For 12 crystals that contain calcium, the table gives volume per atom, density of states near the Fermi level, formation energy and band gap as calculated with PBE in VASP. Measured band gaps are usually larger than those calculated with PBE. Whether every crystal here can actually be made is not shown by these calculations. Some are known only on paper.

```json
[
  {"crystal": "CaAlCdSi2 (P3m1)", "volume per atom (Å³)": 22.65, "DOS within 0.2 eV of the Fermi level (states/eV per atom)": 0.39, "formation energy (eV/atom)": -0.12, "band gap (eV)": 0.000},
  {"crystal": "SrCaRu2O6 (I-42m)", "volume per atom (Å³)": 12.08, "DOS within 0.2 eV of the Fermi level (states/eV per atom)": 0.47, "formation energy (eV/atom)": -1.80, "band gap (eV)": 0.000},
  {"crystal": "Ca2AlAuO4 (P4/mmm)", "volume per atom (Å³)": 13.33, "DOS within 0.2 eV of the Fermi level (states/eV per atom)": 0.20, "formation energy (eV/atom)": -1.86, "band gap (eV)": 0.000},
  {"crystal": "CaZnSn2 (P4/mmm)", "volume per atom (Å³)": 24.55, "DOS within 0.2 eV of the Fermi level (states/eV per atom)": 0.48, "formation energy (eV/atom)": -0.31, "band gap (eV)": 0.000},
  {"crystal": "BaCaNbFeO6 (F-43m)", "volume per atom (Å³)": 13.04, "DOS within 0.2 eV of the Fermi level (states/eV per atom)": 0.12, "formation energy (eV/atom)": -2.48, "band gap (eV)": 0.000},
  {"crystal": "CaMnSb2 (I4/mmm)", "volume per atom (Å³)": 25.23, "DOS within 0.2 eV of the Fermi level (states/eV per atom)": 0.63, "formation energy (eV/atom)": -0.40, "band gap (eV)": 0.000},
  {"crystal": "CaFe2As2 (I4/mmm)", "volume per atom (Å³)": 16.54, "DOS within 0.2 eV of the Fermi level (states/eV per atom)": 0.50, "formation energy (eV/atom)": -0.54, "band gap (eV)": 0.000},
  {"crystal": "BaCaFe2O6 (P4/mmm)", "volume per atom (Å³)": 11.67, "DOS within 0.2 eV of the Fermi level (states/eV per atom)": 0.23, "formation energy (eV/atom)": -1.92, "band gap (eV)": 0.000},
  {"crystal": "Ca2LiGaO4 (P4/mmm)", "volume per atom (Å³)": 12.39, "DOS within 0.2 eV of the Fermi level (states/eV per atom)": 0.20, "formation energy (eV/atom)": -2.08, "band gap (eV)": 0.000},
  {"crystal": "CaTaPd4P4 (C2/m)", "volume per atom (Å³)": 16.79, "DOS within 0.2 eV of the Fermi level (states/eV per atom)": 0.26, "formation energy (eV/atom)": -0.54, "band gap (eV)": 0.000},
  {"crystal": "CaIrO3 (I4/mcm)", "volume per atom (Å³)": 12.04, "DOS within 0.2 eV of the Fermi level (states/eV per atom)": 0.50, "formation energy (eV/atom)": -1.58, "band gap (eV)": 0.000},
  {"crystal": "CaPt5 (P6/mmm)", "volume per atom (Å³)": 18.53, "DOS within 0.2 eV of the Fermi level (states/eV per atom)": 0.61, "formation energy (eV/atom)": -0.53, "band gap (eV)": 0.000}
]
```

On the whole, the crystals with a larger volume per atom are also those with a higher formation energy, with some exceptions. Compare BaCaNbFeO6 with CaIrO3: BaCaNbFeO6 has the larger volume per atom, 13.04 Å³ against 12.04 Å³, and still its formation energy (-2.48 eV/atom) is lower than that of CaIrO3 (-1.58 eV/atom).

For the 6 crystals that contain oxygen, the mean volume per atom comes to 12.43 Å³. The other crystals give a mean of 20.71 Å³. The volume per atom is largest for CaMnSb2 (25.23 Å³) and smallest for BaCaFe2O6 (11.67 Å³).